## Defect formation energy and gap between filled and empty levels of point defects in crystals that contain antimony

The defect formation energy and gap between filled and empty levels in this table come from PBE+D3(BJ) calculations in Quantum ESPRESSO and cover 12 point defects in crystals that contain antimony.

```
crystal     crystal structure                                                                              defect  defect formation energy (eV)  gap between filled and empty levels (eV)
SbOF                     Pnma                                                        Sb vacancy, cell of 23 atoms                          5.49                                      0.47
BiSbTeSe2                 R3m                                                 Bi-on-Sb antisite, cell of 35 atoms                         −0.31                                      0.36
Bi3SbTe6                  R3m                                          Te vacancy (site 5 of 6), cell of 29 atoms                          1.96                                      0.25
Sb2Te3                   R-3m  Te vacancy (3-fold site), +2% biaxial strain in the (0001) plane, cell of 34 atoms                          1.73                                      0.18
BiSbTe2Se                 R3m                                                 Bi-on-Sb antisite, cell of 35 atoms                         −0.30                                      0.15
Bi2SbTe3                 P3m1                                   Sb-on-Bi antisite (site 4 of 4), cell of 36 atoms                          0.05                                      0.09
Sb2TeSeS                  R3m                                                        Se vacancy, cell of 34 atoms                          1.76                                      0.08
Sb4Te3Se3                C2/m                                Sb vacancy (next to 2 Se and 4 Te), cell of 29 atoms                          1.48                                      0.00
Bi5SbTe5Se               P3m1                                                   Sb interstitial, cell of 37 atoms                          2.15                                      0.00
Sb4Te5S                    P1                                   Sb-on-Te antisite (site 2 of 5), cell of 30 atoms                          0.72                                      0.00
Sb2TeSe2                 R-3m                                                 Sb-on-Se antisite, cell of 35 atoms                          0.75                                      0.00
SbSeBr                   Pnma                                                        Sb vacancy, cell of 23 atoms                          2.42                                      0.00
```

Knowing the gap between filled and empty levels of a crystal here tells you little about its defect formation energy. The defects are neutral, and their energies are for atoms exchanged with the pure elements.